**Crystals of space group P4/mmm: minimum direct gap and volume per atom**

Each row of the table is one of 10 crystals of space group P4/mmm, and the columns give the minimum direct gap and volume per atom. All values come from calculations with PBEsol, run in the unnamed code.

<table>
<tr><th>crystal</th><th>minimum direct gap (eV)</th><th>volume per atom (Å³)</th></tr>
<tr><td>Ba3ZnN2O</td><td>0.33</td><td>21.389</td></tr>
<tr><td>ZrTi2Pb3O9</td><td>1.61</td><td>12.809</td></tr>
<tr><td>Mg2ScTaO6</td><td>1.72</td><td>12.428</td></tr>
<tr><td>TiSnPb2O6</td><td>1.82</td><td>12.789</td></tr>
<tr><td>Y2Al5GaN8</td><td>1.84</td><td>10.356</td></tr>
<tr><td>Ba2SrTi3O9</td><td>1.99</td><td>12.270</td></tr>
<tr><td>KNaTa2O6</td><td>2.37</td><td>12.467</td></tr>
<tr><td>Hf2SnPb3O9</td><td>2.45</td><td>13.823</td></tr>
<tr><td>BaHfAl2O6</td><td>2.54</td><td>10.347</td></tr>
<tr><td>K2HF</td><td>3.92</td><td>19.870</td></tr>
</table>

The largest volume per atom in the table belongs to Ba3ZnN2O, at 21.389 Å³. The smallest belongs to BaHfAl2O6, at 10.347 Å³. There is no clear connection between the minimum direct gap and the volume per atom among these crystals.